## Films with (010) faces that contain nitrogen: work function and density of states near the Fermi level

Below are 12 films with (010) faces that contain nitrogen. We calculated their work function and density of states near the Fermi level with PBE, using CP2K.

```json
[
  {"crystal": "AlInB2N4(010)", "crystal structure": "–", "film": "10 Å, In at the surface", "work function (eV)": 4.100, "DOS within 0.2 eV of the Fermi level (states/eV per atom)": 0.22},
  {"crystal": "Hf2TiCN2(010)", "crystal structure": "Imm2", "film": "6.8 Å", "work function (eV)": 2.885, "DOS within 0.2 eV of the Fermi level (states/eV per atom)": 0.30},
  {"crystal": "HfTi2CN2(010)", "crystal structure": "Immm", "film": "8.9 Å", "work function (eV)": 3.060, "DOS within 0.2 eV of the Fermi level (states/eV per atom)": 0.32},
  {"crystal": "TaNbN2(010)", "crystal structure": "Pmc2_1", "film": "17.2 Å", "work function (eV)": 3.989, "DOS within 0.2 eV of the Fermi level (states/eV per atom)": 0.36},
  {"crystal": "Nb2CN(010)", "crystal structure": "C2/m", "film": "7.9 Å", "work function (eV)": 3.734, "DOS within 0.2 eV of the Fermi level (states/eV per atom)": 0.46},
  {"crystal": "VW2N3(010)", "crystal structure": "Amm2", "film": "8.5 Å", "work function (eV)": 4.481, "DOS within 0.2 eV of the Fermi level (states/eV per atom)": 0.49},
  {"crystal": "ZrTiNbN3(010)", "crystal structure": "Imm2", "film": "4.4 Å", "work function (eV)": 2.698, "DOS within 0.2 eV of the Fermi level (states/eV per atom)": 0.50},
  {"crystal": "ZrTi2N3(010)", "crystal structure": "Immm", "film": "4.4 Å", "work function (eV)": 2.501, "DOS within 0.2 eV of the Fermi level (states/eV per atom)": 0.53},
  {"crystal": "ZrHfTiN3(010)", "crystal structure": "Imm2", "film": "4.5 Å", "work function (eV)": 2.468, "DOS within 0.2 eV of the Fermi level (states/eV per atom)": 0.56},
  {"crystal": "ZrHfN(010)", "crystal structure": "Cmmm", "film": "7.7 Å", "work function (eV)": 3.225, "DOS within 0.2 eV of the Fermi level (states/eV per atom)": 0.72},
  {"crystal": "Ta2VCN2(010)", "crystal structure": "Amm2", "film": "9.0 Å", "work function (eV)": 4.311, "DOS within 0.2 eV of the Fermi level (states/eV per atom)": 0.78},
  {"crystal": "ZrTiW2N2(010)", "crystal structure": "Amm2", "film": "3.5 Å", "work function (eV)": 4.456, "DOS within 0.2 eV of the Fermi level (states/eV per atom)": 1.04}
]
```

VW2N3(010) has the largest work function in the table, with 4.481 eV. ZrHfTiN3(010) has the smallest work function, with 2.468 eV. The density of states near the Fermi level does not tell you much about the work function here. We see no clear trend. Of the crystals listed, 6 contain titanium. Their work function averages 3.011 eV, against 3.973 eV for the others.